Calculated density, Young's modulus and band gap, crystals that contain tin

Calculations with rev-vdW-DF2 in Quantum ESPRESSO 7.5 gave the density, Young's modulus and band gap of 7 crystals that contain tin, which are listed in the table. Mean atomic masses were taken from the formulas, not from the calculations.

```
crystal	structure	density (g/cm³)	mean atomic mass (u)	Young's modulus (GPa)	band gap (eV)
Si3SnO6	R3	3.76	30	68	1.6
SnPb3O6	R3	8.31	84	63	1.6
AlSnPS	P3m1	3.54	52	51	0.7
SnSeS	P3m1	5.14	77	50	0.7
SnCl4	P-43m	2.82	52	11	2.6
SnBr4	P-43m	3.99	88	10	1.6
SnI4	P-43m	4.54	125	9	0.6
```

In most pairs of crystals, the one with the higher Young's modulus had the lower mean atomic mass. An example that did not follow was SnPb3O6 against SnCl4. The Young's modulus was 63 GPa for SnPb3O6 and 11 GPa for SnCl4, yet the mean atomic mass of SnPb3O6 (84 u) was higher than that of SnCl4 (52 u). For the series SnCl4 11 GPa, SnBr4 10 GPa, SnI4 9 GPa, where one element was replaced by the next heavier one in its group each time, the Young's modulus fell throughout.